The distance to the site's neighbours and change in volume per atom of 9 zirconium-doped crystals were calculated with UPET at the PET-OMat-S level and are collected in the table.

```json
[
  {"crystal": "HfTi2N3", "crystal structure": "P-3m1", "defect": "Zr-doped, cell of 24 atoms", "mean distance to neighbours (Å)": 2.232, "change in volume (%)": 2.22},
  {"crystal": "Sc3InN4", "crystal structure": "I4/mmm", "defect": "Zr-doped, cell of 32 atoms", "mean distance to neighbours (Å)": 2.243, "change in volume (%)": 0.39},
  {"crystal": "Sc5InN6", "crystal structure": "P-3m1", "defect": "Zr-doped, cell of 36 atoms", "mean distance to neighbours (Å)": 2.252, "change in volume (%)": 0.30},
  {"crystal": "YSc4N5", "crystal structure": "Immm", "defect": "Zr-doped, cell of 30 atoms", "mean distance to neighbours (Å)": 2.268, "change in volume (%)": 0.28},
  {"crystal": "CaGaN", "crystal structure": "P4/nmm", "defect": "Zr-doped, cell of 24 atoms", "mean distance to neighbours (Å)": 2.278, "change in volume (%)": -3.59},
  {"crystal": "HfC", "crystal structure": "rock salt", "defect": "Zr-doped, cell of 32 atoms", "mean distance to neighbours (Å)": 2.337, "change in volume (%)": 0.28},
  {"crystal": "ThB6", "crystal structure": "Pm-3m", "defect": "Zr-doped, cell of 28 atoms", "mean distance to neighbours (Å)": 3.073, "change in volume (%)": -0.10},
  {"crystal": "HfW2", "crystal structure": "cubic Laves", "defect": "Zr-doped, cell of 24 atoms", "mean distance to neighbours (Å)": 3.199, "change in volume (%)": 0.23},
  {"crystal": "Y", "crystal structure": "hcp", "defect": "Zr-doped, cell of 36 atoms", "mean distance to neighbours (Å)": 3.511, "change in volume (%)": -1.08}
]
```

On the whole, the change in volume per atom is smaller where the distance to the site's neighbours is larger. Not every pair fits. Zr-doped HfW2 has a distance to the site's neighbours of 3.199 Å and Zr-doped CaGaN one of 2.278 Å, yet the change in volume per atom of Zr-doped HfW2 (0.23 %) is larger than that of Zr-doped CaGaN (−3.59 %). Zr-doped Y has the largest distance to the site's neighbours in the table (3.511 Å), and Zr-doped HfTi2N3 the smallest distance to the site's neighbours (2.232 Å). Zr-doped YSc4N5 and Zr-doped CaGaN have nearly the same distance to the site's neighbours (2.268 Å and 2.278 Å) but clearly different changes in volume per atom (0.28 % and −3.59 %). Of the crystals listed, 5 contain nitrogen. Their mean distance to the site's neighbours is 2.255 Å, compared with 3.030 Å for the rest.